Listed are 15 crystals of space group Pmmm that contain platinum with their lattice parameter a, density and formation energy, as calculated in the unnamed code with r2SCAN.

| crystal | a (Å) | density (g/cm³) | formation energy (eV/atom) |
|---|---|---|---|
| Mn2PdPt | 2.8688 | 11.516 | -0.63 |
| TiPtSi2 | 3.5301 | 8.790 | -0.55 |
| VPdPt | 2.7187 | 13.698 | -0.46 |
| Zn2NiPt | 2.7933 | 12.347 | -0.43 |
| Zn4Ni2PdPt | 2.8013 | 10.992 | -0.42 |
| ZnAgPt2 | 2.8457 | 15.363 | -0.29 |
| PtIrWMo | 3.8542 | 18.483 | -0.28 |
| Fe2Co3Ni2Pt | 3.5851 | 10.739 | -0.14 |
| Cu3Pt | 2.6983 | 12.771 | -0.12 |
| NiPtW2 | 2.6808 | 18.057 | -0.03 |
| Ag3Pt | 2.8437 | 12.928 | -0.02 |
| PtRu3 | 2.6904 | 14.834 | 0.05 |
| Ta3AgPtW3 | 3.4346 | 17.470 | 0.07 |
| Nb3AgPtW3 | 3.4024 | 14.107 | 0.11 |
| AgPtW3Mo3 | 3.9646 | 15.170 | 0.25 |

No clear relation between lattice parameter a and formation energy was found in this table. Of the crystals listed, 5 contain tungsten. Their mean lattice parameter a was 3.4673 Å, that of the others 2.9375 Å. Some of the crystals considered exist only on paper, and calculations of this kind do not show which of them can be made.